Maximum zone-centre phonon frequency without LO shift and bulk modulus in a set of crystals that contain tungsten

Here I report calculated maximum zone-centre phonon frequency without LO shift and bulk modulus for 18 crystals that contain tungsten. All values come from rev-vdW-DF2 calculations carried out in VASP 6.6.1.

| crystal | structure | max. phonon at Γ, no LO shift (cm⁻¹) | bulk modulus (GPa) |
|---|---|---|---|
| WSnTe4 | P-6m2 | 228.7 | 32.79 |
| ReWTe4 | P-6m2 | 231.0 | 33.10 |
| TaWTe4 | P-6m2 | 228.3 | 38.96 |
| NbWTe4 | P-6m2 | 255.2 | 39.95 |
| WTe2 | P6_3/mmc | 239.3 | 40.41 |
| WMo3Te6Se2 | P-6m2 | 309.7 | 42.15 |
| CrWSe4 | P-6m2 | 386.4 | 49.11 |
| WMoSe4 | P-6m2 | 342.8 | 49.98 |
| WMoTeS3 | Pm | 418.7 | 50.34 |
| WMoTe2S2 | P-6m2 | 422.8 | 50.62 |
| WSe2 | P6_3/mmc | 300.1 | 50.64 |
| W3TeSe2S3 | Cm | 399.8 | 52.53 |
| NbWSe2S2 | P3m1 | 391.1 | 53.16 |
| WMoSe2S2 | P-6m2 | 416.9 | 54.34 |
| WMo3S8 | P-6m2 | 461.1 | 58.29 |
| WMoS4 | P-6m2 | 459.7 | 58.83 |
| WS2 | P6_3/mmc | 430.4 | 59.74 |
| WMoO4 | P-6m2 | 716.1 | 105.08 |

As a rule, though not without exceptions, the crystals with a higher bulk modulus are also those whose maximum zone-centre phonon frequency without LO shift is higher. An exception: WSe2 has a higher bulk modulus than CrWSe4 (50.64 GPa against 49.11 GPa), yet its maximum zone-centre phonon frequency without LO shift of 300.1 cm⁻¹ is lower than the 386.4 cm⁻¹ of CrWSe4.

At the upper end of the bulk modulus values lies WMoO4 with 105.08 GPa. At the lower end lies WSnTe4 with 32.79 GPa. Among the crystals, 9 contain tellurium. Their mean bulk modulus is 42.32 GPa, compared with 59.91 GPa for the others. The series WMoO4 105.08 GPa, WMoS4 58.83 GPa, WMoSe4 49.98 GPa shows a steady decline in bulk modulus from one member to the next.